The following table gathers calculated values of the surface energy, density of states near the Fermi level and mean nearest-neighbour distance for 10 films with (0001) faces. All of them come from PBEsol calculations carried out in GPAW.

```
crystal,crystal structure,film,surface energy (J/m²),DOS within 0.2 eV of the Fermi level (states/eV per atom),mean nearest-neighbour distance (Å)
CuAu2(0001),P-3m1,6.6 Å,0.81,0.3,2.66
Au(0001),hcp,12.2 Å,0.93,0.3,2.88
Ag(0001),P6_3/mmc,7.1 Å,0.98,0.3,2.85
In3Ni2(0001),P-3m1,15.8 Å,1.25,0.4,2.62
Pd(0001),P6_3/mmc,4.5 Å,1.64,2.3,2.74
VGe2(0001),P6_222,4.4 Å,1.69,0.9,2.50
Rh3Si2(0001),P-3m1,15.1 Å,1.90,0.5,2.40
CoNi2(0001),CdI2 type,18.0 Å,2.22,1.2,2.44
WMo2(0001),CdI2 type,10.9 Å,3.38,0.7,2.59
ReW4(0001),R-3m,9.1 Å,3.91,0.6,2.57
```

The mean nearest-neighbour distance and the surface energy broadly run against each other: where the mean nearest-neighbour distance is larger, the surface energy is usually lower. One exception is ReW4(0001): its mean nearest-neighbour distance of 2.57 Å is larger than that of Rh3Si2(0001) (2.40 Å), but its surface energy, 3.91 J/m², is higher than the 1.90 J/m² of Rh3Si2(0001).